# Results for crystals that contain potassium: maximum zone-centre phonon frequency without LO shift, longitudinal speed of sound and Debye temperature

This section reports calculated maximum zone-centre phonon frequency without LO shift, longitudinal speed of sound and Debye temperature for 12 crystals that contain potassium. All values were obtained with PET-OMAD-S as implemented in UPET.

| crystal | structure | max. phonon at Γ, no LO shift (cm⁻¹) | longitudinal speed of sound (km/s) | elastic Debye temperature (K) |
|---|---|---|---|---|
| KBi2 | cubic Laves | 100 | 2.5 | 131 |
| KNaAl2Te4 | I422 | 332 | 3.0 | 189 |
| K2TiAs2 | Ibam | 373 | 3.5 | 189 |
| KPb3 | R-3m | 129 | 1.9 | 107 |
| KI | rock salt | 93 | 2.5 | 123 |
| K2AuBi | Cmcm | 154 | 2.1 | 110 |
| KHgCl3 | cubic perovskite | 239 | 3.4 | 169 |
| KLiHgTe2 | I-4m2 | 269 | 2.3 | 121 |
| K2S3 | Pnma | 430 | 3.6 | 217 |
| KZn4As3 | P4/mmm | 225 | 3.4 | 216 |
| K3Bi | P6_3/mmc | 123 | 2.5 | 133 |
| KLiS | P4/nmm | 399 | 5.1 | 355 |

At the two ends of the range in maximum zone-centre phonon frequency without LO shift are KI, with 93 cm⁻¹, and K2S3, with 430 cm⁻¹. A higher longitudinal speed of sound mostly goes together with a higher maximum zone-centre phonon frequency without LO shift in this table. The tendency does not hold for KBi2 and K2AuBi: with 2.5 km/s the longitudinal speed of sound of KBi2 is higher than the 2.1 km/s of K2AuBi, while the maximum zone-centre phonon frequency without LO shift of KBi2, 100 cm⁻¹, is lower than that of K2AuBi, 154 cm⁻¹. Another exception is found for KI and KPb3. Although KI has the higher longitudinal speed of sound, at 2.5 km/s against 1.9 km/s, its maximum zone-centre phonon frequency without LO shift of 93 cm⁻¹ is lower than the 129 cm⁻¹ obtained for KPb3. Among the crystals in the table, 3 contain bismuth. Their mean maximum zone-centre phonon frequency without LO shift is 126 cm⁻¹, while that of the rest is 277 cm⁻¹.